Listed below are the minimum optical phonon frequency and mean nearest-neighbour distance of 15 crystals that contain cobalt, as calculated with PBEsol using the unnamed code. Unlike the other columns, the mean atomic mass is not obtained from the calculations but from the formula of each crystal.

<table>
<tr><th>crystal</th><th>structure</th><th>min. optical phonon at Γ (cm⁻¹)</th><th>mean nearest-neighbour distance (Å)</th><th>mean atomic mass (u)</th></tr>
<tr><td>CoRuSi4</td><td>C2/m</td><td>124.3</td><td>2.296</td><td>45</td></tr>
<tr><td>La2MnCoO6</td><td>R-3</td><td>39.6</td><td>2.015</td><td>49</td></tr>
<tr><td>Fe2CoPb</td><td>F-43m</td><td>152.2</td><td>2.600</td><td>94</td></tr>
<tr><td>CoRuSi4</td><td>P4/mmm</td><td>144.1</td><td>2.316</td><td>45</td></tr>
<tr><td>TiTaCo6</td><td>P-6m2</td><td>124.1</td><td>2.441</td><td>73</td></tr>
<tr><td>ScCoH2</td><td>Pmmm</td><td>122.7</td><td>1.720</td><td>26</td></tr>
<tr><td>CoNi3Si2Ge2</td><td>Pm</td><td>125.3</td><td>2.288</td><td>55</td></tr>
<tr><td>FeCoPt2</td><td>P4/mmm</td><td>96.9</td><td>2.644</td><td>126</td></tr>
<tr><td>CoGe2</td><td>fluorite</td><td>183.7</td><td>2.420</td><td>68</td></tr>
<tr><td>NbCo6Mo</td><td>P-6m2</td><td>139.0</td><td>2.454</td><td>68</td></tr>
<tr><td>NbAlCoRh</td><td>P4mm</td><td>148.2</td><td>2.531</td><td>70</td></tr>
<tr><td>Co2AgMo</td><td>P4/mmm</td><td>78.1</td><td>2.572</td><td>80</td></tr>
<tr><td>Ti2Co</td><td>antifluorite</td><td>243.8</td><td>2.478</td><td>52</td></tr>
<tr><td>Na2GaCoO4</td><td>C2/m</td><td>179.4</td><td>2.044</td><td>30</td></tr>
<tr><td>Nb5Co4W</td><td>P4/mmm</td><td>34.6</td><td>2.646</td><td>88</td></tr>
</table>

The minimum optical phonon frequency is highest for Ti2Co (243.8 cm⁻¹) and lowest for Nb5Co4W (34.6 cm⁻¹). When the crystals are compared by mean atomic mass, no consistent trend in the minimum optical phonon frequency is observed. It should be kept in mind that these calculations give no indication of whether all of the crystals can be prepared. Some of them exist only on paper.